Computed defect formation energy, outward shift of the neighbours, density of states near the Fermi level and maximum shift of a host atom for point defects in crystals that contain zirconium

For 11 point defects in crystals that contain zirconium, the defect formation energy, outward shift of the neighbours, density of states near the Fermi level and maximum shift of a host atom given below were obtained from PBEsol calculations carried out in the unnamed code.

| crystal | crystal structure | defect | defect formation energy (eV) | mean outward shift of neighbours (Å) | DOS within 0.4 eV of the Fermi level (states/eV per atom) | max. shift of a host atom (Å) |
|---|---|---|---|---|---|---|
| ScZrHg6 | P-6m2 | Zr-on-Hg antisite (site 1 of 2), cell of 24 atoms | 0.288 | -0.017 | 0.63 | 0.159 |
| Zr2Fe | I4/mcm | Fe vacancy, cell of 23 atoms | 1.210 | 0.021 | 1.18 | 0.034 |
| ZrZn3Ni2 | P6/mmm | Ni-on-Zn antisite, cell of 36 atoms | 0.175 | -0.032 | 0.62 | 0.060 |
| ZrTa2C3 | P-3m1 | C vacancy (next to 3 Ta and 3 Zr), cell of 23 atoms | 1.065 | 0.058 | 0.31 | 0.076 |
| Zr2Al4C5 | R-3m | Al vacancy (site 1 of 2), cell of 43 atoms | 5.762 | 0.315 | 0.12 | 0.478 |
| Zr2CN | R-3m | C vacancy, cell of 27 atoms | 1.504 | 0.094 | 0.27 | 0.096 |
| ScZrGa2Ge2 | Amm2 | Sc-on-Ge antisite (next to 4 Ga, 2 Ge, 4 Sc and 2 Zr), cell of 36 atoms | 0.472 | 0.000 | 0.47 | 0.184 |
| ZrTa4C5 | R-3m | Zr-on-Ta antisite (site 2 of 2), cell of 40 atoms | -0.457 | 0.046 | 0.29 | 0.049 |
| CaZrCo4Si4 | C2/m | Si-on-Co antisite (site 1 of 2), cell of 30 atoms | 1.175 | 0.129 | 0.58 | 0.142 |
| ZrHfCN | P4/mmm | Hf vacancy, cell of 31 atoms | 5.003 | 0.117 | 0.19 | 0.121 |
| Zr2W2C3 | R3m | C vacancy (site 1 of 3), cell of 27 atoms | 1.778 | 0.015 | 0.39 | 0.040 |

With 1.18 states/eV per atom, the Fe vacancy in Zr2Fe has the highest density of states near the Fermi level of all entries, whereas the density of states near the Fermi level of the Al vacancy in Zr2Al4C5, 0.12 states/eV per atom, is the lowest. A larger outward shift of the neighbours is, for most entries, accompanied by a lower density of states near the Fermi level. The Si-on-Co antisite in CaZrCo4Si4 and the Zr-on-Ta antisite in ZrTa4C5 run counter to this tendency. With 0.129 Å, the Si-on-Co antisite in CaZrCo4Si4 has a larger outward shift of the neighbours than the Zr-on-Ta antisite in ZrTa4C5 with 0.046 Å, but a higher density of states near the Fermi level: 0.58 states/eV per atom compared with 0.29 states/eV per atom. The 6 crystals that contain carbon have a mean density of states near the Fermi level of 0.26 states/eV per atom, compared with 0.70 states/eV per atom for the others. Only neutral defects are treated, and their energies assume that atoms are exchanged with the pure elements.